# Calculated density and formation energy for crystals that contain barium

The density and formation energy given below for 11 crystals that contain barium come from calculations with PBE in the unnamed code. The mean atomic mass needs no calculation, as it follows from the formula alone.

\begin{tabular}{lrrr}
\hline
crystal & density (g/cm³) & formation energy (eV/atom) & mean atomic mass (u) \\
\hline
BaZrS3 (P6\_3/mmc) & 4.2 & -1.80 & 64.9 \\
Ba4Zr2SnPbO12 (I4/mmm) & 6.8 & -2.60 & 62.5 \\
Ba3Ru2SnO9 (Cmmm) & 7.1 & -1.87 & 58.5 \\
BaSrZr2O6 (Cmmm) & 5.7 & -3.27 & 50.3 \\
BaLiPrTeO6 (F-43m) & 6.5 & -2.17 & 50.9 \\
BaCaGa4 (Pmmm) & 4.7 & -0.47 & 76.0 \\
Ba3Nb2SnO9 (Cmmm) & 6.7 & -2.59 & 57.4 \\
Ba2H3NO6 (P-62m) & 3.9 & -1.55 & 32.3 \\
Ba4MgCdSn2 (R-3m) & 5.0 & -0.48 & 115.4 \\
BaSrPd4P4 (C2/m) & 6.9 & -0.80 & 77.5 \\
BaCaSb4 (Pm) & 5.6 & -0.67 & 110.7 \\
\hline
\end{tabular}

As a rule, though not in every case, the crystals with a higher mean atomic mass are also those with a higher formation energy. Ba4Zr2SnPbO12 and Ba2H3NO6 run against this tendency. Although the mean atomic mass of Ba4Zr2SnPbO12 is higher, 62.5 u as against 32.3 u, its formation energy (-2.60 eV/atom) is lower than that of Ba2H3NO6 (-1.55 eV/atom).